## Crystals of space group Fm-3m that contain zinc compared by elastic constant C11 and density

In this section we look at 6 crystals of space group Fm-3m that contain zinc, whose elastic constant C11 and density were calculated with PET-MAD-S 1.6 in UPET 0.3.1 and are given in the table below.

| crystal | C11 (GPa) | density (g/cm³) |
|---|---|---|
| Li3Zn | 25.07 | 2.210 |
| Rb2CaZnBr6 | 43.57 | 3.879 |
| Cs2CaZnBr6 | 42.06 | 4.271 |
| Y6ZnGaC2 | 175.18 | 5.006 |
| Ba2ZnWS6 | 107.61 | 5.247 |
| ZrZn3 | 123.36 | 7.467 |

In the table, ZrZn3 has the highest density and Li3Zn the lowest, with values of 7.467 g/cm³ and 2.210 g/cm³ respectively. In most cases, a crystal with a higher density also has a higher elastic constant C11, though this should be read as a tendency rather than a strict rule. Cs2CaZnBr6 is one case that doesn't fit. Its density of 4.271 g/cm³ is higher than the 3.879 g/cm³ of Rb2CaZnBr6. Its elastic constant C11 of 42.06 GPa is lower than the 43.57 GPa of Rb2CaZnBr6.